Data set of elastic constant C12, elastic constant C11 and shear modulus for crystals of space group P3m1

The table below contains 17 crystals of space group P3m1. For each of them it gives the elastic constant C12, elastic constant C11 and shear modulus, which were calculated with SevenNet-0 using SevenNet.

| crystal | C12 (GPa) | C11 (GPa) | shear modulus (GPa) |
|---|---|---|---|
| In2SbP | 29 | 52.6 | 11.2 |
| MgMn5Se3S3 | 42 | 70.8 | 15.3 |
| EuZn2AsP | 42 | 95.4 | 21.8 |
| Si7Ge3Sn2 | 45 | 98.3 | 26.7 |
| Al2CuIr | 84 | 141.9 | 34.1 |
| GaCuO2 | 107 | 146.3 | 18.1 |
| ZnIn6SiN8 | 97 | 194.8 | 51.7 |
| Ti2CoNi2Si4 | 128 | 211.0 | 15.0 |
| AlGa3In2N6 | 120 | 262.1 | 70.7 |
| Co2RhMo | 225 | 271.3 | 38.5 |
| Ti2NbAlC2 | 125 | 282.1 | 74.0 |
| TiNbCrN3 | 212 | 285.4 | 49.9 |
| AgPt2Ru | 197 | 305.9 | 36.7 |
| ZrWC | 177 | 326.4 | 67.1 |
| AlGa2N3 | 127 | 344.7 | 92.1 |
| HfSi3C4 | 139 | 347.4 | 68.8 |
| ZrWN2 | 242 | 428.1 | 98.3 |

Crystals with a higher shear modulus mostly have a higher elastic constant C11 as well, though not in every case. Not every pair follows the trend. Si7Ge3Sn2, whose shear modulus is higher than that of Ti2CoNi2Si4 (26.7 GPa versus 15.0 GPa), has an elastic constant C11 of 98.3 GPa, which is lower than the 211.0 GPa found for Ti2CoNi2Si4.

Another case is AlGa3In2N6, whose shear modulus of 70.7 GPa is higher than the 36.7 GPa of AgPt2Ru, while its elastic constant C11, 262.1 GPa, is lower than the 305.9 GPa of AgPt2Ru. Of all crystals in the table, ZrWN2 has the highest shear modulus (98.3 GPa) and In2SbP the lowest (11.2 GPa).